**Table of band gaps for crystals of two elements**

I calculated the band gaps of 10 crystals of two elements with r2SCAN, using Quantum ESPRESSO 7.5, and collected the results in the table below. The geometries were relaxed with rev-vdW-DF2 in a separate step before I ran these calculations. Unlike the other columns, the mean atomic mass needs no calculation beyond the formula.

```
crystal    structure  band gap (eV)  mean atomic mass (u)
CrS2       CdI2 type           0.00                 38.71
BN         rock salt           1.05                 12.41
SiC             P3m1           0.00                 20.05
SiC      zinc blende           1.73                 20.05
CrS2           Fd-3m           0.00                 38.71
SrBr2         rutile           5.00                 82.48
AlN            P-6m2           2.16                 20.49
BN             P-6m2           4.94                 12.41
FeCl2          P-3m1           0.00                 42.25
CoO2       CdI2 type           0.00                 30.31
```

For SrBr2 I get a band gap of 5.00 eV and for BN (P-6m2) one of 4.94 eV, nearly the same. The mean atomic mass, however, is 82.48 u for SrBr2 and 12.41 u for BN (P-6m2). Across this table, the mean atomic mass shows no clear dependence on the band gap.